### Table of point defects in crystals that contain chlorine with distance to the site's neighbours and gap between filled and empty levels

Here we collect distance to the site's neighbours and gap between filled and empty levels of 6 point defects in crystals that contain chlorine, each value calculated with r2SCAN+D3(BJ) using GPAW.

```
crystal	crystal structure	defect	mean distance to neighbours (Å)	gap between filled and empty levels (eV)
CsCl	Cmmm	25% S, −3% biaxial strain in the (110) plane	3.7166	0.16
BiTeCl	P6_3mc	Se-doped, cell of 24 atoms	2.9212	0.00
BiSCl	Pnma	12.5% P	2.6827	0.65
ZnCd2Cl6	P-3m1	12.5% Ga	2.5844	0.22
SrClF	P4/nmm	Pb-doped, cell of 24 atoms	2.4920	6.04
BeCl2	Ibam	Br-doped, cell of 30 atoms	2.1838	6.70
```

The table shows the distance to the site's neighbours mostly running against the gap between filled and empty levels: larger gap between filled and empty levels, smaller distance to the site's neighbours. Compare CsCl with 25% S with Se-doped BiTeCl: the gap between filled and empty levels of CsCl with 25% S is larger (0.16 eV against 0.00 eV), and still its distance to the site's neighbours is larger, at 3.7166 Å against 2.9212 Å. The gap between filled and empty levels is largest for Br-doped BeCl2 (6.70 eV) and smallest for Se-doped BiTeCl (0.00 eV).